The density, effective electron mass and volume per atom of crystals that contain sulfur

Calculations with PBE+D3(BJ) in Quantum ESPRESSO 7.5 gave the density, effective electron mass and volume per atom of 17 crystals that contain sulfur. The table below shows the results. The calculations say nothing about whether every crystal here can be made. Some have so far been described only on paper.

| crystal | structure | density (g/cm³) | electron mass (mₑ) | volume per atom (Å³) |
|---|---|---|---|---|
| Bi2Sb2Te2Se3S | Cm | 6.94 | 0.13 | 28.3 |
| Bi2Sb2Te2Se3S | R3m | 6.94 | 0.13 | 28.4 |
| BiSI | Pnma | 6.82 | 0.32 | 29.8 |
| Bi2SeSCl2 | Pmc2_1 | 6.25 | 0.41 | 26.5 |
| In2SeS | C2/m | 5.82 | 0.24 | 24.3 |
| BiSbS3 | P2_1/m | 5.75 | 0.20 | 24.7 |
| Sn2Se3S | P-3m1 | 5.68 | 0.29 | 24.7 |
| Sn3Se4S2 | R3 | 5.55 | 0.29 | 24.5 |
| In4Te2SeS | Pm | 5.40 | 0.10 | 31.8 |
| In2SeS | R3m | 5.13 | 0.10 | 27.6 |
| GaInSeS | R3m | 4.91 | 0.12 | 25.0 |
| Sb2S3 | Pnma | 4.81 | 0.51 | 23.4 |
| Sb2S3 | P-3m1 | 4.66 | 0.21 | 24.2 |
| SnS2 | CdI2 type | 4.50 | 0.38 | 22.5 |
| GaInS2 | P-3m1 | 4.34 | 0.17 | 23.8 |
| Ga3InS4 | P3m1 | 4.13 | 0.18 | 22.7 |
| CuSO3 | P2_1/m | 3.94 | 0.54 | 12.1 |

The table holds 5 crystals that contain bismuth. The mean density is 6.54 g/cm³ for these and 4.91 g/cm³ for the rest. Most crystals with a higher density also show a larger volume per atom. Bi2SeSCl2 goes against this tendency when set beside In4Te2SeS. Its density is higher (6.25 g/cm³ against 5.40 g/cm³). Its volume per atom is smaller (26.5 Å³ against 31.8 Å³). The density of a crystal equals its mean atomic mass over its volume per atom. If the mass is given in u and the volume in Å³, multiplying by 1.6605 yields g/cm³.